Calculated band gap and formation energy of crystals that contain germanium

For 8 crystals that contain germanium, the band gap and formation energy were computed with r2SCAN+D3(BJ) in GPAW 26.7.0, and the results appear in the table.

| crystal | structure | band gap (eV) | formation energy (eV/atom) |
|---|---|---|---|
| SiGeBi2Cl2 | Pmm2 | 0.00 | 0.02 |
| GeS2 | Pa-3 | 0.00 | −0.07 |
| Ga2GePbTe2 | C2/m | 0.00 | −0.18 |
| Ge4TeSe4S3 | P3m1 | 0.00 | −0.19 |
| Ga4SiGeSe2 | I-4 | 1.25 | −0.32 |
| CrGeTe3 | R-3 | 0.60 | −0.33 |
| GeSnSe2S2 | P1 | 1.90 | −0.40 |
| Si3GeC2O4 | C2 | 2.97 | −1.46 |

Where the formation energy was higher, the band gap was usually smaller. The tendency did not hold for Ga4SiGeSe2 and CrGeTe3. Although Ga4SiGeSe2 had the higher formation energy, −0.32 eV/atom against −0.33 eV/atom, its band gap was larger (1.25 eV against 0.60 eV). The highest formation energy belonged to SiGeBi2Cl2 (0.02 eV/atom), the lowest to Si3GeC2O4 (−1.46 eV/atom).